**Crystals of space group I4/mmm, density and volume per atom**

Here are 9 crystals of space group I4/mmm. Their density and volume per atom were calculated with PBE+D3(BJ) in VASP. Only the mean atomic mass is not a calculated value. It follows from the formula.

| crystal | density (g/cm³) | volume per atom (Å³) | mean atomic mass (u) |
|---|---|---|---|
| Tl | 11.60 | 29.3 | 204 |
| WSi2 | 10.02 | 13.3 | 80 |
| Sb | 7.71 | 26.2 | 122 |
| SnSe | 6.16 | 26.6 | 99 |
| I | 5.58 | 37.8 | 127 |
| Sc | 3.15 | 23.7 | 45 |
| Al | 2.84 | 15.8 | 27 |
| Be | 2.03 | 7.4 | 9 |
| Rb | 1.65 | 85.8 | 85 |

The volume per atom ranges from 7.4 Å³ for Be to 85.8 Å³ for Rb. Crystals with a higher mean atomic mass mostly have a larger volume per atom too. An exception: Tl has a higher mean atomic mass than Rb (204 u, 85 u), and still its volume per atom is smaller (29.3 Å³, 85.8 Å³).